Densities of states near the Fermi level for a set of crystals that contain tungsten

For this exercise I calculated the densities of states near the Fermi level of 10 crystals that contain tungsten with PBE, running GPAW, and collected the results in the table below. Before these calculations, I relaxed the crystal structures with a different method, r2SCAN. The mean atomic mass column is taken from the formula, not from the calculations.

\begin{tabular}{lrrr}
\hline
crystal & structure & DOS within 0.2 eV of the Fermi level (states/eV per atom) & mean atomic mass (u) \\
\hline
W2C & P-31m & 0.57 & 127 \\
TaW2N3 & P-6m2 & 0.46 & 98 \\
W2MoN3 & P-6m2 & 0.56 & 84 \\
NbW2Si5Sn & Cm & 0.29 & 80 \\
TaWSi4 & Cmmm & 0.24 & 80 \\
WMoSi3Ge & P4mm & 0.12 & 73 \\
Ti3WSi2Ge2 & Pmm2 & 0.51 & 66 \\
VWCN & P2/m & 0.32 & 65 \\
NbWSi4 & Amm2 & 0.57 & 65 \\
TiWSi4 & Cmmm & 0.37 & 57 \\
\hline
\end{tabular}

Sorting the table by mean atomic mass does not bring the density of states near the Fermi level values into any recognizable order. With mean atomic mass values of 66 u and 65 u, Ti3WSi2Ge2 and VWCN are hard to tell apart by mean atomic mass. Their density of states near the Fermi level separates them clearly, 0.51 states/eV per atom against 0.32 states/eV per atom.